### Computed mean nearest-neighbour distance and density of crystals that contain nitrogen

The table lists the mean nearest-neighbour distance and density of 13 crystals that contain nitrogen, calculated with r2SCAN in the unnamed plane-wave code. The mean atomic mass is not a result of the calculations but follows from the formula.

| crystal | structure | mean nearest-neighbour distance (Å) | density (g/cm³) | mean atomic mass (u) |
|---|---|---|---|---|
| Ta2NbN3 | Amm2 | 2.219 | 12.7 | 83 |
| MnAg2N2 | P-3m1 | 2.176 | 8.3 | 60 |
| YSc4BN6 | P3m1 | 1.983 | 3.6 | 30 |
| WMo3N4 | P2/m | 2.166 | 11.0 | 66 |
| ZrTi3N4O2 | Amm2 | 1.900 | 3.6 | 32 |
| SiCN2 | Pmn2_1 | 1.537 | 3.2 | 17 |
| Mo2N | rutile | 2.016 | 9.2 | 69 |
| B2PN | P-4m2 | 1.738 | 3.2 | 17 |
| HfNbMo2N4 | P2/m | 2.207 | 10.1 | 65 |
| Sc4GaN5 | R-3m | 2.215 | 4.8 | 32 |
| Ta2WMoN4 | Amm2 | 2.194 | 13.9 | 87 |
| Ga2SbN | R3m | 2.148 | 5.9 | 69 |
| AlGa2In3N6 | Cm | 1.985 | 6.2 | 50 |

The table shows a tendency for the density to increase with the mean nearest-neighbour distance. Sc4GaN5 and WMo3N4 go against this tendency: Sc4GaN5 has the larger mean nearest-neighbour distance (2.215 Å against 2.166 Å), yet its density is lower (4.8 g/cm³ against 11.0 g/cm³).